Computed density and elastic constant C11 for crystals of three elements

The density and elastic constant C11 in this table rest on calculations with PET-MAD-S 1.6 in UPET and cover 13 crystals of three elements.

```json
[
  {"crystal": "Al2SbP", "structure": "P3m1", "density (g/cm³)": 3.5, "C11 (GPa)": 107.41},
  {"crystal": "NaCdP", "structure": "P6_3mc", "density (g/cm³)": 3.6, "C11 (GPa)": 97.48},
  {"crystal": "AlIn2P3", "structure": "I-4m2", "density (g/cm³)": 4.1, "C11 (GPa)": 123.85},
  {"crystal": "KLaTe2", "structure": "R-3m", "density (g/cm³)": 4.6, "C11 (GPa)": 49.80},
  {"crystal": "Cd2PI", "structure": "P3m1", "density (g/cm³)": 5.0, "C11 (GPa)": 61.38},
  {"crystal": "MgHgSe2", "structure": "P-4m2", "density (g/cm³)": 5.7, "C11 (GPa)": 72.46},
  {"crystal": "In2TeC", "structure": "R3m", "density (g/cm³)": 6.2, "C11 (GPa)": 113.02},
  {"crystal": "In2AsN", "structure": "P-4m2", "density (g/cm³)": 6.2, "C11 (GPa)": 147.01},
  {"crystal": "Nb5C2N3", "structure": "R-3m", "density (g/cm³)": 7.9, "C11 (GPa)": 385.79},
  {"crystal": "TiTaNb2", "structure": "Heusler", "density (g/cm³)": 9.6, "C11 (GPa)": 145.44},
  {"crystal": "PdMoGe", "structure": "P4/nmm", "density (g/cm³)": 9.7, "C11 (GPa)": 210.99},
  {"crystal": "AlCu2Pt", "structure": "P-3m1", "density (g/cm³)": 10.8, "C11 (GPa)": 238.77},
  {"crystal": "MgHf3N4", "structure": "Pm-3m", "density (g/cm³)": 11.3, "C11 (GPa)": 532.29}
]
```

At 11.3 g/cm³, the density of MgHf3N4 is the highest in the table. The lowest density belongs to Al2SbP, with 3.5 g/cm³. A higher density generally goes along with a higher elastic constant C11 in this table, although the trend is not strict.

Against the trend, the elastic constant C11 of KLaTe2 is lower than that of Al2SbP, 49.80 GPa against 107.41 GPa, although its density is higher, 4.6 g/cm³ against 3.5 g/cm³. A mean density of 4.0 g/cm³ holds for the 4 crystals that contain phosphorus, against 8.0 g/cm³ for the rest.